We calculated the formation energy, minimum optical phonon frequency and maximum zone-centre phonon frequency without LO shift of 10 crystals of three elements with PET-OMat-S, using UPET 0.3.1, and the results are collected in the following table.

| crystal | formation energy (eV/atom) | min. optical phonon at Γ (cm⁻¹) | max. phonon at Γ, no LO shift (cm⁻¹) |
|---|---|---|---|
| Y2GeTe4 (I-4m2) | -0.9676 | -85 | 164.4 |
| InCoNi (P3m1) | 0.1242 | 93 | 235.6 |
| Cu8Se3S5 (P3m1) | -0.1630 | 20 | 308.5 |
| GaIn3P4 (Cm) | -0.2647 | 53 | 338.3 |
| CaLiBi (P4/nmm) | -0.7772 | 56 | 345.6 |
| ScTaMo4 (F-43m) | -0.0249 | 128 | 350.8 |
| Ga2In3P5 (R3m) | -0.2754 | 41 | 353.1 |
| LaEuAl8 (Cmmm) | -0.3319 | 67 | 384.6 |
| TaSiC (P3_212) | 0.4455 | -108 | 508.2 |
| ZrWN2 (Pmm2) | -0.9430 | 188 | 563.5 |

The minimum optical phonon frequency and the formation energy appear to be unrelated in this table. The highest formation energy in the table is that of TaSiC, at 0.4455 eV/atom, whereas Y2GeTe4, at -0.9676 eV/atom, has the lowest.

As is customary, an imaginary phonon frequency is given in the table as a negative value, which signals that the structure is not stable in its present form.